For 12 crystals of the WC type we ran MEAM calculations in LAMMPS 22 Jul 2025. The table shows the resulting lattice parameter c and mean nearest-neighbour distance.

```
crystal  c (Å)  mean nearest-neighbour distance (Å)
NiPd      4.32                                 2.65
CoPd      4.23                                 2.62
LiMg      4.80                                 3.02
CuPt      4.51                                 2.66
CoPt      4.38                                 2.68
CoNi      4.11                                 2.49
TiAl      4.56                                 2.83
MgAl      4.91                                 3.02
NiCu      4.14                                 2.52
TiCo      3.89                                 2.53
NiPt      4.34                                 2.65
TiV       4.52                                 2.81
```

Crystals with a larger mean nearest-neighbour distance tend to have a larger lattice parameter c as well, though not in every case. The tendency does not hold for CoPt and CuPt. The mean nearest-neighbour distance of CoPt is 2.68 Å and that of CuPt is 2.66 Å, but the lattice parameter c of CoPt (4.38 Å) is smaller than that of CuPt (4.51 Å). Replacing one element by the next heavier member of its group raises the mean nearest-neighbour distance at each step: CoNi 2.49 Å, CoPd 2.62 Å, CoPt 2.68 Å.